8 films with (001) faces that contain niobium listed. Their work function, surface energy and mean nearest-neighbour distance were calculated with PBEsol, run in Quantum ESPRESSO.

```
crystal,crystal structure,film,work function (eV),surface energy (J/m²),mean nearest-neighbour distance (Å)
Ta2NbC3(001),I4/mmm,13.4 Å,3.81,1.688,2.1680
Nb3Au2(001),I4/mmm,7.6 Å,4.84,1.820,2.8163
NbSi2(001),I4/mmm,12.3 Å,4.25,1.967,2.5668
Nb3CN2(001),Immm,14.1 Å,3.45,2.130,2.1386
Nb(001),bcc,14.7 Å,3.72,2.635,2.7781
Ti2NbN3(001),Immm,18.2 Å,3.48,2.779,2.0857
Ti3Nb2N5(001),Immm,7.6 Å,3.52,2.811,2.0784
Ti4NbN5(001),Immm,15.0 Å,3.10,2.856,2.0524
```

As work function goes up, surface energy mostly goes down. A few rows do not fit. Ti3Nb2N5(001) is an exception with respect to Nb3CN2(001). Its work function is larger (3.52 eV against 3.45 eV), but its surface energy is higher (2.811 J/m² against 2.130 J/m²). Nb3CN2(001) and Ti2NbN3(001) barely differ in work function (3.45 eV, 3.48 eV). In surface energy they are well apart (2.130 J/m², 2.779 J/m²).